Results for crystals that contain titanium: volume per atom, density and formation energy

The table lists volume per atom, density and formation energy for 9 crystals that contain titanium. I calculated every value with WC, running SIESTA 5.4.2.

| crystal | structure | volume per atom (Å³) | density (g/cm³) | formation energy (eV/atom) |
|---|---|---|---|---|
| ZrTiS4 | P2_12_12 | 20.10 | 3.7 | -1.461 |
| La3TiO6 | P-62m | 20.15 | 4.6 | -3.173 |
| HfTi3S4O4 | Cmmm | 14.58 | 4.9 | -2.298 |
| Ti3Ag | Pm-3n | 16.41 | 6.4 | -0.029 |
| PbTiO3 | P4mm | 12.42 | 8.1 | -2.566 |
| Hf2TiSnO8 | I-42m | 10.92 | 8.3 | -2.973 |
| HfTiSi | P6_3/mmc | 16.39 | 8.6 | -0.615 |
| TiMo4 | Fmmm | 15.53 | 9.2 | -0.062 |
| HfTiN2 | C2/m | 10.57 | 10.0 | -2.129 |

Broadly speaking, a crystal with a higher density has a smaller volume per atom, but the pattern is not strict. HfTiSi and HfTi3S4O4 go the other way. The density is 8.6 g/cm³ for HfTiSi and 4.9 g/cm³ for HfTi3S4O4, so higher for HfTiSi, but the volume per atom of HfTiSi is larger, 16.39 Å³ against 14.58 Å³. Because density is mean atomic mass over volume per atom, the heavier atoms of HfTiSi (84.81 u on average, against 42.86 u for HfTi3S4O4) outweigh its larger volume per atom. That is why HfTiSi is the denser one. Of all the crystals here, La3TiO6 has the largest volume per atom (20.15 Å³) and HfTiN2 the smallest (10.57 Å³). Taking the 4 crystals that contain hafnium, the mean volume per atom is 13.12 Å³, against 16.92 Å³ for the rest.